Crystals of space group R3 that contain oxygen compared by effective electron mass and formation energy

Using r2SCAN in GPAW 26.7.0, effective electron mass and formation energy were calculated for 11 crystals of space group R3 that contain oxygen, and the table gives the results. The mean atomic mass is not a result of the calculations but follows directly from the formula.

| crystal | mean atomic mass (u) | electron mass (mₑ) | formation energy (eV/atom) |
|---|---|---|---|
| LuYAl2O6 | 41 | 0.49 | -3.38 |
| YTiAl2O6 | 29 | 3.87 | -3.27 |
| BaScNbPbO6 | 58 | 0.87 | -2.97 |
| Al3In3WO12 | 42 | 0.39 | -2.39 |
| ScGaIn2O6 | 44 | 0.31 | -2.37 |
| CaCdSn2O6 | 49 | 0.28 | -2.07 |
| KNaSb2O6 | 40 | 0.42 | -1.79 |
| MgCdGePbO6 | 51 | 0.23 | -1.67 |
| Zn2CdO3 | 49 | 0.13 | -1.44 |
| CsCdAs3O6 | 51 | 0.89 | -1.34 |
| Ag6AsPO6 | 61 | 0.76 | -0.76 |

Here, knowing the effective electron mass of a crystal says little about its formation energy. On average, the effective electron mass is 1.58 mₑ for the 3 crystals that contain aluminium and 0.49 mₑ for the others. Whether every crystal here can actually be made is not shown by these calculations. Some are known only on paper.